Each row is one of 9 crystals that contain cadmium, and the columns give the band gap and effective hole mass. The numbers are calculated, using PBE as implemented in GPAW 26.7.0.

```
crystal,structure,band gap (eV),hole mass (mₑ)
HfCdO3,R32,2.28,1.570
CdPbSeS,Cm,1.25,0.705
MgZn4Cd3Se3S5,Cm,1.20,0.405
Zn2CdSeS2,P3m1,0.54,0.345
Zn3CdSe2S2,Cmm2,1.18,0.279
Zn3CdSe4,Amm2,0.83,0.204
ZnCd3Te4,P3m1,0.62,0.169
Zn2Cd3TeSe4,Cm,0.58,0.164
ZnCd3TeSe3,R3m,0.50,0.159
```

The band gap and the effective hole mass mostly go up together here. Where the band gap is larger, the effective hole mass is usually larger too. One pair that breaks the pattern is Zn3CdSe4 and Zn2CdSeS2. The band gap of Zn3CdSe4 is 0.83 eV and that of Zn2CdSeS2 is 0.54 eV, yet the effective hole mass of Zn3CdSe4, 0.204 mₑ, is smaller than the 0.345 mₑ of Zn2CdSeS2. The band gap is largest for HfCdO3 (2.28 eV) and smallest for ZnCd3TeSe3 (0.50 eV). Band gaps calculated with PBE are usually smaller than measured ones.